### Crystals that contain rubidium, calculated band gap, effective electron mass and volume per atom

Below are the calculated band gap, effective electron mass and volume per atom of 14 crystals that contain rubidium. All values were obtained with r2SCAN in VASP.

```json
[
  {"crystal": "RbKCa2F6", "structure": "Fm-3m", "band gap (eV)": 7.230, "electron mass (mₑ)": 0.535, "volume per atom (Å³)": 17.543},
  {"crystal": "Rb2GeF6", "structure": "Fm-3m", "band gap (eV)": 7.228, "electron mass (mₑ)": 0.642, "volume per atom (Å³)": 17.018},
  {"crystal": "Cs3RbLi2In2F12", "structure": "R3m", "band gap (eV)": 6.304, "electron mass (mₑ)": 0.701, "volume per atom (Å³)": 16.520},
  {"crystal": "RbBr", "structure": "CsCl type", "band gap (eV)": 4.825, "electron mass (mₑ)": 0.331, "volume per atom (Å³)": 35.178},
  {"crystal": "Rb2Al2As2O7", "structure": "Imm2", "band gap (eV)": 3.978, "electron mass (mₑ)": 1.133, "volume per atom (Å³)": 17.929},
  {"crystal": "RbKCd2F6", "structure": "Fm-3m", "band gap (eV)": 3.846, "electron mass (mₑ)": 0.455, "volume per atom (Å³)": 17.197},
  {"crystal": "RbLiSe", "structure": "P4/nmm", "band gap (eV)": 2.981, "electron mass (mₑ)": 0.291, "volume per atom (Å³)": 26.543},
  {"crystal": "RbYSO", "structure": "Pmm2", "band gap (eV)": 1.813, "electron mass (mₑ)": 0.476, "volume per atom (Å³)": 28.433},
  {"crystal": "Cs5Rb6NaO12", "structure": "Pmm2", "band gap (eV)": 1.710, "electron mass (mₑ)": 0.900, "volume per atom (Å³)": 23.626},
  {"crystal": "RbMgSb", "structure": "P4/nmm", "band gap (eV)": 1.478, "electron mass (mₑ)": 0.291, "volume per atom (Å³)": 34.183},
  {"crystal": "CsRbPdBr5F", "structure": "Imm2", "band gap (eV)": 0.819, "electron mass (mₑ)": 0.712, "volume per atom (Å³)": 31.991},
  {"crystal": "RbCa2AsSe", "structure": "I-4m2", "band gap (eV)": 0.664, "electron mass (mₑ)": 0.302, "volume per atom (Å³)": 40.753},
  {"crystal": "CsRb3Au4", "structure": "Im-3m", "band gap (eV)": 0.606, "electron mass (mₑ)": 0.264, "volume per atom (Å³)": 35.764},
  {"crystal": "Rb3Sb", "structure": "P6_3/mmc", "band gap (eV)": 0.446, "electron mass (mₑ)": 0.152, "volume per atom (Å³)": 49.451}
]
```

Of the crystals listed, RbKCa2F6 has the largest band gap (7.230 eV) and Rb3Sb the smallest band gap (0.446 eV). Crystals with a larger band gap tend to have a smaller volume per atom. The tendency does not hold for RbBr and Cs5Rb6NaO12. The band gap of RbBr is larger, 4.825 eV against 1.710 eV, but its volume per atom, 35.178 Å³, is larger than that of Cs5Rb6NaO12, 23.626 Å³. Crystals that contain fluorine, 5 in number, average a band gap of 5.085 eV. The rest average 2.056 eV.